For each of 12 crystals that contain scandium, we calculated the band gap, density and formation energy with PBE, using VASP.

```
crystal      structure  band gap (eV)  density (g/cm³)  formation energy (eV/atom)
RbScSiO4          P6_3            4.3             2.91                     -2.8957
YScO3             P2/m            3.5             4.79                     -3.4672
ScGaO3        P6_3/mmc            2.7             4.75                     -2.6827
ScBiO3              Cm            2.4             6.93                     -2.2868
ScAlGa4N6         P3m1            2.2             4.99                     -0.7788
Sc3Al2GaN6        C2/m            1.0             4.64                     -1.2939
Sc4AlInN6         Pmmm            0.8             4.95                     -1.3330
ScAlGa4As6          Cm            0.6             4.50                     -0.4172
ScHfN2          P4/nmm            0.0             9.03                     -1.8961
Sc2Ni3Ru3C2      P-4m2            0.0             7.81                     -0.3016
ScZn3Ag4         Im-3m            0.0             8.03                     -0.0310
ScGeSbTe4        I-4m2            0.0             5.70                     -0.3970
```

RbScSiO4 and ScHfN2 mark the lower and upper limits of the density, with 2.91 g/cm³ and 9.03 g/cm³ respectively. In this set, a larger band gap generally comes with a lower density, although the relation is not strict. The trend has exceptions. ScBiO3 has a larger band gap than ScAlGa4As6 (2.4 eV against 0.6 eV), yet its density, 6.93 g/cm³, is higher than that of ScAlGa4As6, 4.50 g/cm³.